Calculated distance to the site's neighbours, substitution energy and change in volume per atom for antimony-doped crystals

For 8 antimony-doped crystals, the table gives the distance to the site's neighbours, substitution energy and change in volume per atom. These values come from calculations with SevenNet-l3i5, carried out in SevenNet.

| crystal | crystal structure | defect | mean distance to neighbours (Å) | substitution energy (eV) | change in volume (%) |
|---|---|---|---|---|---|
| MoSi4C5 | P3m1 | Sb-doped, cell of 40 atoms | 2.09 | 2.946 | 2.409 |
| SiPb | wurtzite | Sb-doped, cell of 36 atoms | 2.63 | -0.675 | -0.477 |
| Ge | diamond | Sb-doped, cell of 32 atoms | 2.67 | 0.303 | 1.483 |
| SiGeSn2 | P3m1 | Sb-doped, cell of 32 atoms | 2.86 | 0.069 | 1.870 |
| CoNi3Si2 | Pmc2_1 | Sb-doped, cell of 24 atoms | 2.53 | 1.899 | 3.850 |
| Al4In3As2P5 | Cm | Sb-doped, cell of 28 atoms | 2.72 | 0.645 | 1.551 |
| MoAs | P6_3/mmc | Sb-doped, cell of 32 atoms | 2.75 | 1.988 | 2.526 |
| LaS2 | P2_1/c | Sb-doped, cell of 24 atoms | 3.15 | 3.354 | 3.905 |

No crystal in the table exceeds Sb-doped LaS2 in substitution energy, which reaches 3.354 eV there, and none falls below Sb-doped SiPb, at -0.675 eV. If we compare the change in volume per atom with the substitution energy, we find that the two rise together for the most part. One exception is Sb-doped CoNi3Si2 compared with Sb-doped MoSi4C5. Although the change in volume per atom of Sb-doped CoNi3Si2 is larger, at 3.850 % against 2.409 %, its substitution energy of 1.899 eV is lower than the 2.946 eV of Sb-doped MoSi4C5. We treat the defects as neutral, with energies for atoms exchanged with the pure elements.